We calculate the gap between filled and empty levels, maximum atomic spin moment, distance to the site's neighbours and substitution energy of 7 manganese-doped crystals with r2SCAN+rVV10 in the unnamed plane-wave code, and the table below gives the results.

| crystal | crystal structure | defect | gap between filled and empty levels (eV) | max. spin moment of an atom (μB) | mean distance to neighbours (Å) | substitution energy (eV) |
|---|---|---|---|---|---|---|
| PbTiO3 | P4mm | Mn-doped, cell of 40 atoms | 1.509 | 2.476 | 1.89 | 4.4 |
| CaF2 | fluorite | Mn-doped, cell of 24 atoms | 4.948 | 4.575 | 2.28 | 4.3 |
| RuP2 | Pnnm | Mn-doped, cell of 24 atoms | 0.224 | 1.201 | 2.32 | 0.9 |
| WS2 | P6_3/mmc | Mn-doped, cell of 24 atoms | 0.000 | 1.865 | 2.32 | 2.0 |
| SnS2 | CdI2 type | Mn-doped, cell of 27 atoms | 1.145 | 3.211 | 2.40 | -0.5 |
| MgSe | zinc blende | Mn-doped, cell of 54 atoms | 2.866 | 4.454 | 2.54 | 1.1 |
| HgTe | zinc blende | Mn-doped, cell of 32 atoms | 0.000 | 4.455 | 2.72 | -0.8 |

We see distance to the site's neighbours and substitution energy move in opposite directions in most rows: a crystal with a larger distance to the site's neighbours usually has a lower substitution energy. Mn-doped MgSe and Mn-doped RuP2 go against this tendency. The distance to the site's neighbours of Mn-doped MgSe is larger (2.54 Å against 2.32 Å), yet its substitution energy is higher (1.1 eV against 0.9 eV). Of all entries, Mn-doped HgTe shows the largest distance to the site's neighbours (2.72 Å) and Mn-doped PbTiO3 the smallest distance to the site's neighbours (1.89 Å).